For 7 crystals of the Cu3Au type I calculated the densities of states near the Fermi level with PBEsol, using FLEUR MaX-R8.1. The results are in the table. I did not relax the structures with the method used for these numbers. They were relaxed with PBE first. Unlike the other columns, the mean atomic mass follows directly from the formula.

```
crystal	DOS within 0.2 eV of the Fermi level (states/eV per atom)	mean atomic mass (u)
Cu3Au	0.3	97
Al3Cu	0.4	36
LaSn3	0.6	124
ScIn3	0.5	97
LaBi3	0.6	191
HfIr3	0.7	189
AgSb3	0.6	118
```

On the whole, the mean atomic mass is higher where the density of states near the Fermi level is higher. One pair that does not fit is Al3Cu (density of states near the Fermi level 0.4 states/eV per atom, mean atomic mass 36 u) and Cu3Au (density of states near the Fermi level 0.3 states/eV per atom, mean atomic mass 97 u). The density of states near the Fermi level of Al3Cu is higher, and still its mean atomic mass is lower.